Maximum atomic spin moments of crystals that contain oxygen

For 20 crystals that contain oxygen, the table gives maximum atomic spin moments as calculated with HSE06 in VASP. All structures had first been relaxed, using PBE. The mean atomic mass is not a calculated result but follows from the formula.

```
crystal                    max. spin moment of an atom (μB)  mean atomic mass (u)
CoPb2TeO6 (Fm-3m)                                       2.7                 69.69
IrWO5 (Amm2)                                            0.6                 65.15
ScFeBi2O6 (R3)                                          4.2                 61.48
LiErO2 (I4_1/amd)                                       3.0                 51.55
LaTiO3 (P-3m1)                                          1.0                 46.95
TaNb2VO8 (Cmmm)                                         2.3                 45.47
GdVO4 (I4_1/amd)                                        6.8                 45.36
MoO2 (P4_2/mnm)                                         2.0                 42.65
CeVO4 (I4_1/amd)                                        0.9                 42.51
Sr2Fe2O5 (P4/mmm)                                       4.2                 40.77
FeNi2TeO6 (R3)                                          4.1                 39.68
Na4IrO4 (I4/m)                                          1.8                 38.69
SrFeO3 (cubic perovskite)                               3.7                 38.29
CaRuO3 (cubic perovskite)                               1.4                 37.83
YTiO3 (Pnma)                                            0.8                 36.95
Cr2TeO6 (P4_2/mnm)                                      2.9                 36.40
KRuO4 (I4_1/a)                                          0.5                 34.03
MnO2 (P4_2nm)                                           2.9                 28.98
MnCrO4 (Cmmm)                                           2.9                 28.49
MnSiO4 (Cmmm)                                           2.9                 24.50
```

- Across this table, mean atomic mass and maximum atomic spin moment are not clearly related.
- The maximum atomic spin moment is largest for GdVO4 and smallest for KRuO4, at 6.8 μB and 0.5 μB.
- The 4 crystals that contain iron have a mean maximum atomic spin moment of 4.0 μB, the others one of 2.2 μB.